The density of states near the Fermi level and density of states at the Fermi level of 6 crystals of two elements are listed in the table below. All values were calculated with PBEsol in FLEUR. The crystal structures had previously been relaxed with PBE.

```json
[
  {"crystal": "TaNb (Cmmm)", "DOS within 0.2 eV of the Fermi level (states/eV per atom)": 1.4, "DOS at the Fermi level (states/eV per atom)": 1.425},
  {"crystal": "RuSi2 (fluorite)", "DOS within 0.2 eV of the Fermi level (states/eV per atom)": 0.8, "DOS at the Fermi level (states/eV per atom)": 0.892},
  {"crystal": "TaW (Cmmm)", "DOS within 0.2 eV of the Fermi level (states/eV per atom)": 0.8, "DOS at the Fermi level (states/eV per atom)": 0.767},
  {"crystal": "MoN (WC type)", "DOS within 0.2 eV of the Fermi level (states/eV per atom)": 0.6, "DOS at the Fermi level (states/eV per atom)": 0.542},
  {"crystal": "WN (WC type)", "DOS within 0.2 eV of the Fermi level (states/eV per atom)": 0.5, "DOS at the Fermi level (states/eV per atom)": 0.506},
  {"crystal": "AuSn (NiAs type)", "DOS within 0.2 eV of the Fermi level (states/eV per atom)": 0.3, "DOS at the Fermi level (states/eV per atom)": 0.328}
]
```

Values of the density of states near the Fermi level range from 0.3 states/eV per atom for AuSn to 1.4 states/eV per atom for TaNb. Crystals with a higher density of states near the Fermi level tend to have a higher density of states at the Fermi level as well.